Calculations with PBE+D3(BJ) in Quantum ESPRESSO gave the density, formation energy and mean nearest-neighbour distance shown below for 12 crystals that contain tin. Unlike the other columns, the mean atomic mass is fixed by the formula alone.

```
crystal             mean atomic mass (u)  density (g/cm³)  formation energy (eV/atom)  mean nearest-neighbour distance (Å)
CdSnO2 (P4/nmm)                     65.8             6.84                     -1.0327                               2.2361
Sn2Pb2Se3S3 (C2/m)                  98.5             6.57                     -0.3932                               2.7008
GeSnCO (P3m1)                       54.8             6.15                     -0.1269                               2.0327
SnSe2 (CdI2 type)                   92.2             6.01                     -0.3662                               2.7303
Sn2BrN (Pmn2_1)                     82.8             5.99                     -0.2651                               2.3862
GeSnSe4 (P2/m)                      84.5             5.90                     -0.2418                               2.6217
GeSnSe4 (C2/m)                      84.5             5.88                     -0.2411                               2.6098
SnPbAs2 (R3m)                      118.9             5.86                      0.0920                               2.6675
SnSeS (P2_1/m)                      76.6             5.28                     -0.4482                               2.6321
Ba2CdSnH8 (P4mm)                    42.8             5.01                     -0.1674                               2.1889
MgSnO2 (P4mm)                       43.8             4.25                     -1.7806                               2.0567
SnS2 (I-42d)                        60.9             3.83                     -0.4173                               2.4241
```

Most crystals with a larger mean nearest-neighbour distance also show a higher mean atomic mass. One exception is SnSe2 against SnPbAs2: SnSe2 has the larger mean nearest-neighbour distance (2.7303 Å against 2.6675 Å), yet its mean atomic mass is lower (92.2 u against 118.9 u). Calculations of this kind say nothing about whether each crystal can be made, and some of these crystals exist only on paper.